Results: mean nearest-neighbour distance and density of crystals that contain silicon

The table below lists the mean nearest-neighbour distance and density of 11 crystals that contain silicon, as calculated with PET-OMat-S in UPET 0.3.1. The column of mean atomic mass is given for reference and follows from the formula alone.

| crystal | structure | mean nearest-neighbour distance (Å) | mean atomic mass (u) | density (g/cm³) |
|---|---|---|---|---|
| Ta5Si3 | P6_3/mcm | 2.6100 | 123.63 | 12.7 |
| GdOs2Si2 | I4/mmm | 2.5639 | 118.78 | 11.5 |
| PdPt3Si4 | Cc | 2.4358 | 100.50 | 10.9 |
| Hf2CoNi2PtSi4 | Cm | 2.3939 | 84.07 | 9.9 |
| PdSi | P4/nmm | 2.4768 | 67.25 | 7.7 |
| NiCu2PtSi4 | Pm | 2.3625 | 61.65 | 7.4 |
| ZrHf2Si3N8 | P1 | 1.8083 | 46.04 | 6.4 |
| SiGe4 | R-3m | 2.4504 | 63.72 | 4.6 |
| BaSi2 | CdI2 type | 2.7407 | 64.50 | 4.2 |
| FeSiO3 | C2/c | 1.7247 | 26.39 | 3.7 |
| Si7Ge5 | Cm | 2.3924 | 46.65 | 3.6 |

- A broad positive relation between density and mean atomic mass is observed: a higher density mostly goes with a higher mean atomic mass.
- Compare NiCu2PtSi4 and BaSi2: the density is higher for NiCu2PtSi4 (7.4 g/cm³ against 4.2 g/cm³), whereas the mean atomic mass of NiCu2PtSi4 is lower (61.65 u against 64.50 u). This does not follow the tendency.
- Although the atoms of BaSi2 are heavier, it is the less dense of the two, because they take up more room: 25.739 Å³ per atom against 13.770 Å³ for NiCu2PtSi4.